Crystals with the zinc-blende structure that contain oxygen: calculated band gap and elastic constant C44

The table lists band gap and elastic constant C44 for 6 crystals with the zinc-blende structure that contain oxygen, all calculated at the PBEsol level with VASP.

```
crystal	band gap (eV)	C44 (GPa)
ZnO	0.58	63.58
CdO	0.00	28.46
MgO	3.50	80.79
BeO	6.67	212.59
NiO	0.00	36.47
CuO	0.00	35.31
```

Between CdO (28.46 GPa) and BeO (212.59 GPa) lies the whole spread of elastic constant C44 in this table. Broadly, where the band gap is larger, the elastic constant C44 is higher too.